The table below lists the calculated Poisson's ratio, density, shear modulus and longitudinal speed of sound of 6 crystals of space group C2/m that contain oxygen, obtained with CHGNet 0.3.0 in the chgnet package.

| crystal | Poisson's ratio | density (g/cm³) | shear modulus (GPa) | longitudinal speed of sound (km/s) |
|---|---|---|---|---|
| Lu2Si2O7 | 0.325 | 6.2 | 58 | 6.0 |
| Er2Si2O7 | 0.329 | 5.8 | 52 | 6.0 |
| Li2TiCoO4 | 0.354 | 4.1 | 28 | 5.5 |
| HfV3O8 | 0.362 | 5.8 | 66 | 7.2 |
| TaV3O8 | 0.367 | 5.9 | 58 | 6.9 |
| Ti2TaNbO8 | 0.382 | 6.0 | 45 | 6.3 |

The longitudinal speed of sound spans from 5.5 km/s for Li2TiCoO4 up to 7.2 km/s for HfV3O8. There is a general trend for the shear modulus to be higher where the longitudinal speed of sound is higher. Ti2TaNbO8 does not fit this tendency: its longitudinal speed of sound is higher than that of Lu2Si2O7 (6.3 km/s against 6.0 km/s), yet its shear modulus is lower (45 GPa against 58 GPa).